For 11 point defects in crystals that contain strontium, the distance to the site's neighbours and change in volume per atom were calculated at the PET-OMAD-S level using UPET. The results are collected in the following table.

```
crystal     crystal structure                      defect  mean distance to neighbours (Å)  change in volume (%)
SrCl2                fluorite  Ca-doped, cell of 48 atoms                             2.91                  -0.8
SrAlAg2Sb                I4mm  Na-doped, cell of 25 atoms                             3.53                  -0.7
SrPd2As2               I4/mmm  La-doped, cell of 25 atoms                             3.33                  -0.5
Ba2SrZr3O9              P-3m1  Cs-doped, cell of 30 atoms                             3.01                   0.6
Ba3SrSi8                  R32  Ge-doped, cell of 24 atoms                             2.49                   0.6
Sr2TiRuO6              P4/mmm  Ba-doped, cell of 40 atoms                             2.80                   0.8
BaSrSi4                  P2/m  Rb-doped, cell of 24 atoms                             3.26                   0.8
SrPd2             cubic Laves                      25% Ba                             3.29                   1.5
Sr3Ca2O5                 C2/m  Ba-doped, cell of 30 atoms                             2.63                   1.8
Sr2Cu6P5               I4/mmm                      20% As                             2.48                   2.8
Sr                        bcc                    6.25% Cs                             4.17                   2.9
```

Reading down the distance to the site's neighbours column, the largest value is that of Sr with 6.25% Cs, 4.17 Å, and the smallest value is that of Sr2Cu6P5 with 20% As, 2.48 Å. Plotting the change in volume per atom against the distance to the site's neighbours for these entries gives no recognizable trend.